### Crystals of two elements: density of states near the Fermi level, Drude plasma energy and product of resistivity and mean free path

The table lists density of states near the Fermi level, Drude plasma energy and product of resistivity and mean free path for 6 crystals of two elements. All values were obtained from RPBE calculations in SIESTA 5.4.2. Geometry relaxation had been carried out with PBEsol before these calculations.

```
crystal  structure  DOS within 0.2 eV of the Fermi level (states/eV per atom)  Drude plasma energy (eV)  resistivity × mean free path (×10⁻¹⁶ Ω m²)
MoC        WC type                                                       0.21                       4.3                                        16.2
Li3In2        R-3m                                                       0.20                       5.5                                        16.8
Li3Ga2        R-3m                                                       0.18                       5.7                                        15.2
Ag2Bi         R-3m                                                       0.29                       7.4                                        11.9
Li3Zn2        R-3m                                                       0.34                       6.6                                        10.2
WC         WC type                                                       0.14                       3.2                                        26.3
```

In general, density of states near the Fermi level falls as product of resistivity and mean free path rises in this set. An exception is MoC, whose product of resistivity and mean free path of 16.2 ×10⁻¹⁶ Ω m² exceeds that of Li3Ga2 (15.2 ×10⁻¹⁶ Ω m²), yet whose density of states near the Fermi level (0.21 states/eV per atom) is higher than that of Li3Ga2 (0.18 states/eV per atom). Among all entries, Li3Zn2 has the highest density of states near the Fermi level at 0.34 states/eV per atom, while WC has the lowest at 0.14 states/eV per atom.